**Calculated formation energy, Fermi velocity and volume per atom of crystals that contain sulfur**

The table below holds the formation energy, Fermi velocity and volume per atom for 10 crystals that contain sulfur. All values are computed with PBE+D3(BJ) in VASP.

\begin{tabular}{lrrrr}
\hline
crystal & structure & formation energy (eV/atom) & mean Fermi velocity (×10⁵ m/s) & volume per atom (Å³) \\
\hline
VS2 & R-3m & -0.97 & 3.2 & 16.453 \\
GaS & P6\_3/mmc & -0.72 & 6.7 & 21.473 \\
GaAuSeS & Cm & -0.12 & 2.9 & 21.376 \\
VS2 & R3m & -0.99 & 2.1 & 16.208 \\
LuS & zinc blende & -1.58 & 6.0 & 25.729 \\
LuS & NiAs type & -1.97 & 4.6 & 19.277 \\
AuBiS2 & P3m1 & -0.01 & 4.9 & 26.251 \\
WS3 & ReO3 type & -0.07 & 5.3 & 25.131 \\
NiS & P4/nmm & -0.36 & 3.4 & 15.561 \\
CoS & P4/nmm & -0.50 & 3.1 & 15.005 \\
\hline
\end{tabular}

Crystals with a larger volume per atom mostly have a higher Fermi velocity as well. Against this tendency, the Fermi velocity of GaAuSeS (2.9 ×10⁵ m/s) is lower than that of NiS (3.4 ×10⁵ m/s), although GaAuSeS has a larger volume per atom (21.376 Å³ against 15.561 Å³). I see the same kind of exception for AuBiS2 and GaS. With 26.251 Å³, AuBiS2 has a larger volume per atom than GaS with 21.473 Å³, but its Fermi velocity of 4.9 ×10⁵ m/s is lower than the 6.7 ×10⁵ m/s of GaS. The Fermi velocity is highest for GaS, at 6.7 ×10⁵ m/s, and lowest for VS2 (R3m), at 2.1 ×10⁵ m/s.